I ran PET-OMat-S calculations in UPET for 12 crystals that contain cobalt, and the table below gives the Poisson's ratio and maximum zone-centre phonon frequency without LO shift that came out of them. Calculations of this kind don't show whether all of these crystals can actually be made, and some of them exist only on paper.

| crystal | Poisson's ratio | max. phonon at Γ, no LO shift (cm⁻¹) |
|---|---|---|
| Co2PbAs2H2O10 (C2/m) | 0.287 | 3399 |
| HfCoNiSi2 (P4/nmm) | 0.299 | 509 |
| Al2CoNi (Pm) | 0.326 | 482 |
| TiAlCoIr (P4mm) | 0.318 | 385 |
| TiCo4W (Pmma) | 0.268 | 382 |
| TiNb3Co8 (P-4m2) | 0.270 | 357 |
| AlCo2Cu2 (Imm2) | 0.331 | 316 |
| Fe5Co3NiPt (Amm2) | 0.357 | 293 |
| Co3PtGe4 (Pm) | 0.313 | 293 |
| CoNi2Pd (R3m) | 0.302 | 279 |
| Fe2Co2NiPd3 (P2/m) | 0.268 | 267 |
| CoCu3 (Pmm2) | 0.335 | 260 |

Of all the crystals in the table, Co2PbAs2H2O10 has the highest maximum zone-centre phonon frequency without LO shift, at 3399 cm⁻¹, while CoCu3 has the lowest, at 260 cm⁻¹. The Poisson's ratio and the maximum zone-centre phonon frequency without LO shift do not seem to be connected in any obvious way here.